## Maximum atomic spin moment and formation energy of crystals of four elements, calculated values

We report the maximum atomic spin moment and formation energy of 14 crystals of four elements. Each value was calculated with PBE+U, as implemented in VASP.

| crystal | structure | max. spin moment of an atom (μB) | formation energy (eV/atom) |
|---|---|---|---|
| CrFeNi4O8 | C2/m | 4.2 | -1.421 |
| Cr3SnPbO9 | Cc | 2.9 | -1.807 |
| Na2Mn6AgO12 | P-3 | 3.7 | -1.813 |
| CrGaPb2O5 | Ima2 | 2.9 | -1.848 |
| Mn4CrSbO8 | C2 | 4.6 | -2.080 |
| CaMn4Cr3O12 | Im-3 | 3.8 | -2.106 |
| Sr2FeAs2O8 | C2/m | 3.8 | -2.367 |
| Ca3FeNiO6 | R-3c | 4.2 | -2.422 |
| La2Mn2SnO9 | C2/m | 3.2 | -2.575 |
| La2Y2Ni3O10 | I4/mmm | 1.6 | -2.614 |
| CsNb2VO8 | P-3 | 0.0 | -2.676 |
| Al2FeO4F | P1 | 4.3 | -2.752 |
| SrMnSiO4 | P2_12_12_1 | 4.6 | -2.983 |
| Ca3VO4F | I4/mcm | 1.8 | -3.137 |

Across these crystals, the formation energy does not follow the maximum atomic spin moment in any clear way. Crystals that contain chromium, 5 in number, have a mean formation energy of -1.852 eV/atom, whereas the others have one of -2.593 eV/atom. Calculations of this kind do not show whether all of these crystals can be made, and some exist only on paper.